The table below lists shear modulus and formation energy for 16 crystals that contain tin. All values were calculated with r2SCAN in VASP.

| crystal | structure | shear modulus (GPa) | formation energy (eV/atom) |
|---|---|---|---|
| Ba2TiSnO6 | P4mm | 98.8 | -2.96 |
| SnC | zinc blende | 93.3 | 0.70 |
| ZrCo2Sn | Heusler | 87.2 | -0.43 |
| CaSnO3 | R-3 | 61.7 | -2.52 |
| Si5Sn3 | Amm2 | 43.1 | 0.16 |
| SiSn | P3m1 | 42.1 | 0.16 |
| SrAlSnH | P3m1 | 34.4 | -0.55 |
| Cd2GeSnAsP3 | P1 | 33.2 | -0.16 |
| Sn3PbSe2S2 | P4/mmm | 31.0 | -0.44 |
| ThSn3 | Cu3Au type | 30.0 | -0.42 |
| Mg2SiSnAs4 | I-4 | 28.6 | -0.42 |
| SiSn | R-3m | 28.2 | 0.26 |
| Ba3SnO | Pm-3m | 27.9 | -1.64 |
| InAu2Sn | P-6m2 | 22.5 | -0.22 |
| Sn3TeSeS | P3m1 | 18.2 | -0.35 |
| GeSnPb2 | P-4m2 | 17.8 | 0.19 |

Knowing the shear modulus of a crystal here tells you little about its formation energy. Averaged over the 3 crystals that contain oxygen, the shear modulus is 62.8 GPa. For the rest it is 39.2 GPa.